Table of change in volume per atom, distance to the site's neighbours and density of states near the Fermi level for point defects in crystals that contain nickel

This page lists the change in volume per atom, distance to the site's neighbours and density of states near the Fermi level of 19 point defects in crystals that contain nickel. I calculated all values with HSE06 in the unnamed code.

| crystal | crystal structure | defect | change in volume (%) | mean distance to neighbours (Å) | DOS within 0.4 eV of the Fermi level (states/eV per atom) |
|---|---|---|---|---|---|
| CaAl2Ni3 | P6/mmm | Zr-doped, cell of 36 atoms | -1.6 | 3.090 | 0.344 |
| NiCuPdSn | Pmmm | 25% Ag | 1.5 | 2.759 | 0.334 |
| TiAl2NiCu4 | Pmmm | 25% Ge, +1% biaxial strain in the (010) plane | 1.4 | 2.693 | 0.396 |
| Ta2Ni3 | P4/nmm | Hf-doped, cell of 40 atoms | 0.6 | 2.636 | 0.323 |
| NiPdGe | P4/nmm | 25% Fe | 2.0 | 2.625 | 0.220 |
| Ti5Ni4P4 | I4/m | Pt-doped, cell of 26 atoms | 1.9 | 2.621 | 0.450 |
| Ni4W | I4/m | Pt-doped, cell of 30 atoms | 1.6 | 2.583 | 0.527 |
| NiSi | P2_13 | 12.5% Sn | 5.9 | 2.566 | 0.263 |
| InNi3Sn2 | P6/mmm | Ga-doped, cell of 36 atoms | -0.8 | 2.558 | 0.280 |
| MnNi3 | Cu3Au type | Cu-doped, cell of 32 atoms | 0.7 | 2.557 | 0.306 |
| AlNi | CsCl type | 6.25% Hf | 2.7 | 2.552 | 0.302 |
| Ni2Ge | P6_3/mmc | Fe-doped, cell of 36 atoms | 0.6 | 2.546 | 0.382 |
| Al4Ni3Rh | P4/mmm | Cu-doped, cell of 32 atoms | 0.7 | 2.505 | 0.344 |
| NiSi2 | fluorite | Ag-doped, cell of 24 atoms | 0.5 | 2.473 | 0.167 |
| MgGa3Ni4 | R-3m | Al-doped, cell of 32 atoms | -0.2 | 2.462 | 0.300 |
| AlGa8Ni6 | R-3 | Zn-doped, cell of 30 atoms | 0.1 | 2.452 | 0.219 |
| In2Ni3Se2 | R-3m | Al-doped, cell of 28 atoms | 1.7 | 2.386 | 0.266 |
| ZrNi2Si2 | I4/mmm | 25% Ga | 2.6 | 2.334 | 0.442 |
| HfNi2Si2 | I4/mmm | Mn-doped, cell of 25 atoms | 0.1 | 2.243 | 0.344 |

I see no clear relation between change in volume per atom and density of states near the Fermi level in this table. Of all entries, NiSi with 12.5% Sn has the largest change in volume per atom, at 5.9 %, and Zr-doped CaAl2Ni3 has the smallest, at -1.6 %.